Films with (100) faces: ionisation energy, surface energy, electron affinity and mean nearest-neighbour distance

Using the unnamed code and r2SCAN, I worked out the ionisation energy, surface energy, electron affinity and mean nearest-neighbour distance of 11 films with (100) faces. The results are gathered in the table.

```
crystal          crystal structure    film  ionisation energy (eV)  surface energy (J/m²)  electron affinity (eV)  mean nearest-neighbour distance (Å)
Ca2PtO4(100)                  Pbam  14.3 Å                    4.36                    2.0                    3.59                                2.101
SrRu2As2(100)               I4/mmm   4.2 Å                    4.52                    1.4                    4.46                                2.549
HfGeSe(100)                 P4/nmm  11.1 Å                    4.46                    1.3                    4.38                                2.680
Mg2InCuS4(100)               I-42m  14.0 Å                    5.15                    1.2                    3.73                                2.382
SrTiO3(100)                 I4/mcm  11.0 Å                    6.51                    1.2                    3.59                                1.990
BeCdSn2P4(100)                 I-4   8.5 Å                    4.97                    0.9                    3.90                                2.335
Ag2GeO3(100)                  Pmmn   7.6 Å                    5.43                    0.7                    5.35                                1.886
Ba2Sr2P2O(100)              I4/mmm   9.6 Å                    2.27                    0.7                    1.33                                2.777
Ga2AgAsSe2(100)              I-4m2   8.0 Å                    4.56                    0.5                    4.54                                2.430
CuAsS(100)                    Pnma  22.5 Å                    4.37                    0.5                    4.25                                2.259
Ag2SiSe3(100)               Cmc2_1  12.0 Å                    5.67                    0.1                    4.08                                2.373
```

Of all the crystals in the table, Ca2PtO4(100) has the highest surface energy, 2.0 J/m². The lowest surface energy, 0.1 J/m², belongs to Ag2SiSe3(100). Here the ionisation energy and the surface energy appear to go their own ways. SrRu2As2(100) and Ga2AgAsSe2(100) have almost the same ionisation energy, 4.52 eV and 4.56 eV, but clearly different surface energies: 1.4 J/m² and 0.5 J/m².